Crystals that contain tungsten: elastic constant C44, elastic constant C33, density and shear modulus

The following table contains calculated elastic constant C44, elastic constant C33, density and shear modulus for 10 crystals that contain tungsten. The calculations used PET-OMAD-S as implemented in UPET.

| crystal | structure | C44 (GPa) | C33 (GPa) | density (g/cm³) | shear modulus (GPa) |
|---|---|---|---|---|---|
| Ta3WN4 | P-3m1 | 228.32 | 754.0 | 15.51 | 218.27 |
| TaWN | P4/nmm | 151.87 | 561.9 | 17.09 | 162.52 |
| ReW2O9 | P-3m1 | 212.71 | 325.9 | 7.11 | 124.28 |
| NbW3 | P4/mmm | 97.22 | 391.9 | 16.62 | 97.82 |
| TaWN | P3m1 | 98.89 | 438.8 | 16.68 | 90.60 |
| Re6WMo | P-6m2 | 73.54 | 455.0 | 19.52 | 86.04 |
| Li4WO4 | I4/m | 67.81 | 260.3 | 5.06 | 75.93 |
| TaNb2WGe4 | R3m | 90.01 | 157.7 | 10.07 | 37.15 |
| WSe3 | P6/mmm | 9.94 | 168.7 | 5.55 | 27.47 |
| WS3 | P4/nmm | 0.96 | 10.2 | 4.08 | 12.33 |

A higher elastic constant C33 tends to accompany a higher density, though not in every case. Although Ta3WN4 has a higher elastic constant C33 than TaWN (P3m1) (754.0 GPa and 438.8 GPa), its density of 15.51 g/cm³ is lower than the 16.68 g/cm³ of TaWN (P3m1). The tendency is also not followed by Li4WO4 relative to TaNb2WGe4: with a higher elastic constant C33 (260.3 GPa as opposed to 157.7 GPa), Li4WO4 has a lower density (5.06 g/cm³ as opposed to 10.07 g/cm³). The 3 crystals in the table that contain nitrogen differ in mean density from the others: 16.43 g/cm³ compared with 9.72 g/cm³.